Below are 11 films with (11-20) faces with their band gap, ionisation energy and electron affinity. All values are calculated: HSEsol, run in VASP 6.6.1. All structures had been relaxed with PBEsol first.

| crystal | crystal structure | film | band gap (eV) | ionisation energy (eV) | electron affinity (eV) |
|---|---|---|---|---|---|
| Ba2SO(11-20) | R-3m | 6.2 Å | 2.5 | 4.20 | 1.739 |
| LuCuIN(11-20) | P3m1 | 7.4 Å | 2.4 | 4.71 | 2.326 |
| ScZnAlO4(11-20) | R3m | 6.5 Å | 4.2 | 6.51 | 2.362 |
| Ge(11-20) | P6_3/mmc | 6.0 Å, H-capped | 2.6 | 5.44 | 2.832 |
| NaBeAs(11-20) | P6_3/mmc | 5.7 Å | 1.9 | 4.95 | 3.026 |
| ScCuS2(11-20) | P3m1 | 7.4 Å | 2.5 | 5.73 | 3.280 |
| GaAlSb2(11-20) | R3m | 4.3 Å | 1.8 | 5.44 | 3.626 |
| CdHgTeSe(11-20) | R3m | 6.7 Å | 1.8 | 5.74 | 3.928 |
| CdHgSeS(11-20) | R3m | 6.4 Å | 2.0 | 6.18 | 4.220 |
| Al2InP3(11-20) | P3m1 | 5.9 Å | 1.2 | 6.05 | 4.851 |
| CdO(11-20) | wurtzite | 9.1 Å | 1.7 | 6.88 | 5.174 |

The band gap is largest for ScZnAlO4(11-20), with 4.2 eV, and smallest for Al2InP3(11-20), with 1.2 eV. Where the electron affinity is larger, the band gap is mostly smaller. ScZnAlO4(11-20) and Ba2SO(11-20) go against this. ScZnAlO4(11-20) has the larger electron affinity (2.362 eV against 1.739 eV), yet its band gap is larger: 4.2 eV against 2.5 eV. Crystals that contain oxygen (3 of them) show a mean band gap of 2.8 eV. The others show 2.0 eV. LuCuIN(11-20) and ScZnAlO4(11-20) have nearly the same electron affinity, 2.326 eV and 2.362 eV, but clearly different band gaps: 2.4 eV and 4.2 eV.